Here you find 9 films that contain sulfur with their mean nearest-neighbour distance, electron affinity and band gap, all calculated with r2SCAN using GPAW 26.7.0.

```
crystal	crystal structure	film	mean nearest-neighbour distance (Å)	electron affinity (eV)	band gap (eV)
Li2S(110)	antifluorite	6.0 Å	2.41	1.91	3.6
Na2S(111)	antifluorite	11.3 Å	2.81	1.20	3.0
CsLiS(11-20)	P6_3/mmc	8.5 Å	2.64	1.17	2.6
SrS(110)	rock salt	12.7 Å	2.94	1.69	2.6
K2S(111)	antifluorite	12.9 Å	3.20	0.77	2.6
BaS(11-20)	NiAs type	8.7 Å	3.06	1.78	2.5
AlGaS3(001)	C2/m	6.8 Å	2.24	4.54	2.4
Rb2S(111)	antifluorite	4.5 Å	3.37	0.86	2.1
ZnCdSeS(010)	Pmc2_1	14.1 Å	2.41	4.01	1.9
```

Crystals with a larger mean nearest-neighbour distance mostly have a smaller electron affinity. Not every pair fits. The electron affinity of BaS(11-20) is larger than that of CsLiS(11-20) (1.78 eV against 1.17 eV), although the mean nearest-neighbour distance of BaS(11-20) is larger (3.06 Å against 2.64 Å).